### Crystals of space group R3m: calculated elastic constant C12 and volume per atom

We begin with a table of 19 crystals of space group R3m. It shows the elastic constant C12 and volume per atom of each crystal, calculated in VASP 6.6.1 with PBE.

| crystal | C12 (GPa) | volume per atom (Å³) |
|---|---|---|
| MgCd4Se5 | 35.01 | 29.225 |
| MgGeN2 | 86.30 | 12.307 |
| Ga3B2SbAs4 | 37.51 | 20.814 |
| Si3Sn | 37.68 | 23.975 |
| TaNbMo3 | 161.26 | 16.663 |
| Al4GaSbAs4 | 35.80 | 24.876 |
| Al2GaInP4 | 45.64 | 22.176 |
| Zn4Te3Se | 30.34 | 28.017 |
| CaMgTeSe | 29.77 | 26.545 |
| AlInHgO4 | 108.38 | 12.940 |
| AlGa2In2P5 | 41.64 | 23.022 |
| AlBSbAs | 36.97 | 21.574 |
| Ga2CS | 52.70 | 16.590 |
| GaCuPCl | 36.33 | 21.003 |
| Mg2PCl | 39.83 | 26.010 |
| BiSb | 23.71 | 34.418 |
| Ga5SbAs2P2 | 67.57 | 23.746 |
| CsRbCl2O6 | 10.61 | 20.991 |
| MgCdSe2 | 35.06 | 28.347 |

The elastic constant C12 ranges from 10.61 GPa for CsRbCl2O6 to 161.26 GPa for TaNbMo3. In most cases, a crystal whose elastic constant C12 is higher has a volume per atom that is smaller. Not every crystal fits this picture. For Mg2PCl the elastic constant C12 is 39.83 GPa, which is higher than the 10.61 GPa of CsRbCl2O6, but for CsRbCl2O6 the volume per atom is 20.991 Å³, and that of Mg2PCl, 26.010 Å³, is larger. A further exception concerns Ga5SbAs2P2 and Ga3B2SbAs4: Ga5SbAs2P2 has the higher elastic constant C12 (67.57 GPa against 37.51 GPa), yet its volume per atom is larger than that of Ga3B2SbAs4 (23.746 Å³ against 20.814 Å³).